The values in the following table are mean nearest-neighbour distance, density, Poisson's ratio and bulk modulus for 13 crystals of space group Pm-3m that contain nitrogen, all computed with r2SCAN in VASP 6.6.1.

| crystal | mean nearest-neighbour distance (Å) | density (g/cm³) | Poisson's ratio | bulk modulus (GPa) |
|---|---|---|---|---|
| Hf4CN3 | 2.2706 | 13.62 | 0.231 | 283.4 |
| Zr3HfN4 | 2.2843 | 8.85 | 0.249 | 270.9 |
| GaIn3N4 | 2.2888 | 8.14 | 0.258 | 194.6 |
| YIn3N4 | 2.3659 | 7.67 | 0.243 | 174.9 |
| ScIn3N4 | 2.3150 | 7.45 | 0.253 | 193.6 |
| Zr4CN3 | 2.3091 | 7.06 | 0.233 | 256.8 |
| Zr3TiN4 | 2.2602 | 6.79 | 0.244 | 267.0 |
| TiGa3N4 | 2.1312 | 6.71 | 0.279 | 230.4 |
| Ti4CN3 | 2.1301 | 5.27 | 0.198 | 288.0 |
| Sc3InN | 2.4166 | 4.92 | 0.190 | 112.7 |
| Sr3SbN | 2.8125 | 4.72 | 0.176 | 50.2 |
| Mg3GaN | 2.3017 | 3.39 | 0.209 | 83.8 |
| Ca3GeN | 2.5999 | 3.10 | 0.224 | 60.7 |

The highest bulk modulus in the table belongs to Ti4CN3 (288.0 GPa), the lowest to Sr3SbN (50.2 GPa). Broadly, a higher bulk modulus comes with a smaller mean nearest-neighbour distance in this table, although the pattern is not strict.

Zr3HfN4 and TiGa3N4 go against this tendency. Zr3HfN4 has the higher bulk modulus (270.9 GPa against 230.4 GPa), yet its mean nearest-neighbour distance is larger (2.2843 Å against 2.1312 Å). Comparing YIn3N4 with Mg3GaN gives one more exception. The mean nearest-neighbour distance of YIn3N4 is larger than that of Mg3GaN (2.3659 Å and 2.3017 Å), even though YIn3N4 has the higher bulk modulus (174.9 GPa and 83.8 GPa). Down the group the bulk modulus neither rises nor falls all the way: Ti4CN3 288.0 GPa, Zr4CN3 256.8 GPa, Hf4CN3 283.4 GPa. The mean bulk modulus is 276.1 GPa for the 3 crystals that contain carbon and 163.9 GPa for the rest.